The table lists the band gap and lattice parameter a of 6 crystals with the zinc-blende structure that contain oxygen. I calculated all values with SCAN in VASP.

```
crystal  band gap (eV)   a (Å)
MgO              4.331  4.5470
HgO              0.000  5.2222
ZnO              1.059  4.5522
CdO              0.000  5.0804
BeO              7.784  3.7917
SnO              0.000  5.4222
```

The lattice parameter a hardly differs between MgO (4.5470 Å) and ZnO (4.5522 Å), while the band gap does: 4.331 eV against 1.059 eV. The lattice parameter a and the band gap tend to move in opposite directions in this set.